All values of isotopically pure lattice thermal conductivity at 300 K and lattice parameter c in the table refer to 9 crystals of space group Cmc2_1 and were computed with VASP 6.6.1 at the PBEsol level.

| crystal | lattice thermal conductivity at 300 K, single isotopes (W/(m K)) | c (Å) |
|---|---|---|
| MgZn2Te3 | 7 | 7.14 |
| Mg2CdSeS2 | 6 | 6.65 |
| Si2As2O | 13 | 6.02 |
| TaZn2N3 | 23 | 5.38 |
| Mg2SbN3 | 38 | 5.36 |
| Al3PN2 | 55 | 5.33 |
| MgZn2O3 | 28 | 5.18 |
| Mg2AsN3 | 41 | 5.05 |
| Mg2PN3 | 26 | 4.70 |

The isotopically pure lattice thermal conductivity at 300 K is highest for Al3PN2 (55 W/(m K)) and lowest for Mg2CdSeS2 (6 W/(m K)). A smaller lattice parameter c is mostly found in crystals whose isotopically pure lattice thermal conductivity at 300 K is higher. For Al3PN2 and Mg2PN3 the tendency does not hold. With 55 W/(m K), the isotopically pure lattice thermal conductivity at 300 K of Al3PN2 is higher than the 26 W/(m K) of Mg2PN3, yet its lattice parameter c, 5.33 Å, is larger than 4.70 Å. For the 5 crystals that contain nitrogen, the mean isotopically pure lattice thermal conductivity at 300 K amounts to 37 W/(m K), whereas the other crystals have a mean of 14 W/(m K). Replacing one element by its heavier group neighbour does not change the isotopically pure lattice thermal conductivity at 300 K in a consistent direction along the series Mg2PN3 26 W/(m K), Mg2AsN3 41 W/(m K), Mg2SbN3 38 W/(m K).